The table below lists the change in volume per atom, distance to the site's neighbours and maximum gap near the Fermi level of 9 point defects in crystals that contain zinc, calculated with PBE in GPAW.

| crystal | crystal structure | defect | change in volume (%) | mean distance to neighbours (Å) | max. gap near the Fermi level (eV) |
|---|---|---|---|---|---|
| ZnIn2Se4 | I-42m | 25% Si | -1.90 | 2.330 | 0.581 |
| MgZn2CdO4 | Amm2 | 25% Ag | -0.31 | 2.234 | 0.374 |
| MgZnCdS3 | P3m1 | Hg-doped, cell of 36 atoms | 0.23 | 2.559 | 1.444 |
| Mg2Zn3CdS6 | P3m1 | 16.7% P | 0.31 | 2.424 | 1.010 |
| MgZn2Cd3S6 | P3m1 | In-doped, cell of 36 atoms | 0.91 | 2.553 | 1.124 |
| MgZnSe2 | R-3m | In-doped, cell of 28 atoms | 2.27 | 2.792 | 0.214 |
| Zn4Cd4Te7Se | Pm | 25% Al | 2.33 | 2.708 | 0.590 |
| Mg2Zn2TeSe3 | Fmm2 | 25% Ga | 2.58 | 2.671 | 0.917 |
| ZnCdSe2 | P3m1 | I-doped, cell of 36 atoms | 2.66 | 2.961 | 0.618 |

As a general tendency, rather than a rule, the crystals with a larger distance to the site's neighbours are also those with a larger change in volume per atom. Compared with Mg2Zn2TeSe3 with 25% Ga, In-doped MgZnSe2 has the larger distance to the site's neighbours (2.792 Å against 2.671 Å) and nevertheless the smaller change in volume per atom (2.27 % against 2.58 %), contrary to the tendency. Averaged over the 5 crystals that contain selenium, the distance to the site's neighbours is 2.692 Å. For the others, the mean is 2.442 Å. Among these crystals, the distance to the site's neighbours is largest for I-doped ZnCdSe2 (2.961 Å) and smallest for MgZn2CdO4 with 25% Ag (2.234 Å).